Here we compare 8 crystals of four elements by their minimum optical phonon frequency, mean nearest-neighbour distance and elastic constant C33. The values are not measured but calculated, with PBEsol in VASP.

| crystal | structure | min. optical phonon at Γ (cm⁻¹) | mean nearest-neighbour distance (Å) | C33 (GPa) |
|---|---|---|---|---|
| ZrHf2C2N | I4mm | 136.3 | 2.27 | 570.84 |
| ZnCdSi2As4 | I-4 | 56.5 | 2.41 | 99.66 |
| K3Mo2IO7 | P6_3/mmc | 14.7 | 2.14 | 83.21 |
| Al3CoNiRh | P4mm | 137.3 | 2.49 | 257.50 |
| MgCd5Te4Se2 | P3m1 | 21.0 | 2.73 | 70.64 |
| ScAl2GaN4 | R3m | 130.9 | 2.08 | 544.13 |
| Sc2GaInN4 | R-3m | 90.9 | 2.22 | 388.17 |
| ZnCu2GeSe4 | I-42m | 60.9 | 2.39 | 92.76 |

No crystal in the table exceeds Al3CoNiRh in minimum optical phonon frequency, which reaches 137.3 cm⁻¹ there, and none falls below K3Mo2IO7, at 14.7 cm⁻¹. On the whole, the minimum optical phonon frequency is higher where the elastic constant C33 is higher, though the tendency is not without exceptions. Not every pair fits, however. For ScAl2GaN4 and Al3CoNiRh the elastic constant C33 is 544.13 GPa and 257.50 GPa, and the minimum optical phonon frequency is 130.9 cm⁻¹ and 137.3 cm⁻¹, so the higher elastic constant C33 here goes with the lower minimum optical phonon frequency. Averaged over the 3 crystals that contain nitrogen, the minimum optical phonon frequency is 119.4 cm⁻¹. Over the remaining crystals it is 58.1 cm⁻¹. The calculations leave open whether each of these crystals can be made, and some of them have so far existed only on paper.